We ran HSE06 calculations in the unnamed plane-wave code for 19 crystals that contain nitrogen, and the table gives their net spin moments per atom. Structural relaxation was done beforehand, with PBE. The mean atomic mass needs no calculation, since the formula already fixes it.

| crystal | net moment per atom (μB) | mean atomic mass (u) |
|---|---|---|
| CrW2N3 (Cm) | 0.469 | 76.95 |
| TiPbN2 (P-6m2) | 0.368 | 70.77 |
| TiWCN (P3m1) | 0.252 | 64.43 |
| Co3RuN (C2) | 1.197 | 58.38 |
| Zn2Co6BN (P4/mmm) | 0.802 | 50.92 |
| Nb4CrN5 (C2/m) | 0.230 | 49.37 |
| Nb4CrCN4 (R3m) | 0.201 | 49.17 |
| Mn6Zn2BN (P4/mmm) | 2.109 | 48.52 |
| Fe7CoN2 (P4/mmm) | 2.152 | 47.79 |
| Fe14CoNiN4 (I4/mmm) | 2.102 | 47.77 |
| Fe8CN (Fm-3m) | 2.315 | 47.28 |
| ZrNbVN3 (I4mm) | 0.000 | 46.18 |
| Nb3V2N5 (C2/m) | 0.346 | 45.06 |
| NbVN2 (P4/mmm) | 0.594 | 42.97 |
| ZrTiCrN3 (I4mm) | 0.467 | 38.85 |
| ZrTi3VN5 (I4mm) | 0.148 | 35.58 |
| ZrCrSiN3 (P3m1) | 0.000 | 35.55 |
| CrN (rock salt) | 1.499 | 33.00 |
| Cr2CN (P4/mmm) | 0.000 | 32.50 |

Sorting the crystals by mean atomic mass leaves the net spin moments per atom without a clear trend. Averaged over the 3 crystals that contain iron, the net spin moment per atom is 2.190 μB, against 0.543 μB for the rest.